This table gathers calculated band gap, volume per atom and formation energy for 8 crystals of space group C2. The calculations were done in the unnamed code with r2SCAN+SOC.

| crystal | band gap (eV) | volume per atom (Å³) | formation energy (eV/atom) |
|---|---|---|---|
| ZnHg2Te3 | 0.776 | 30.8 | −0.26 |
| MgZnSi2Sb2As2 | 0.642 | 25.5 | −0.17 |
| Cd2SiGeAs2P2 | 1.160 | 23.2 | −0.20 |
| ZnAg2SiSe2S2 | 1.231 | 22.3 | −0.52 |
| ZnAu2SiSe2S2 | 0.906 | 22.3 | −0.35 |
| Li2ZnSiSe2S2 | 2.694 | 20.7 | −1.07 |
| ZnCu2SiSe2S2 | 1.224 | 19.4 | −0.58 |
| Cu3Au2Sn | 0.000 | 15.3 | 0.01 |

Cu3Au2Sn has the highest formation energy here, 0.01 eV/atom, while Li2ZnSiSe2S2 has the lowest formation energy, −1.07 eV/atom. On the whole, the band gap goes down as the formation energy goes up: where the formation energy is higher, the band gap tends to be smaller. The tendency does not hold everywhere. Compare Cd2SiGeAs2P2 and ZnHg2Te3: the formation energy is −0.20 eV/atom for Cd2SiGeAs2P2 and −0.26 eV/atom for ZnHg2Te3, while the band gap is 1.160 eV for Cd2SiGeAs2P2 and 0.776 eV for ZnHg2Te3, so the band gap of Cd2SiGeAs2P2 is larger.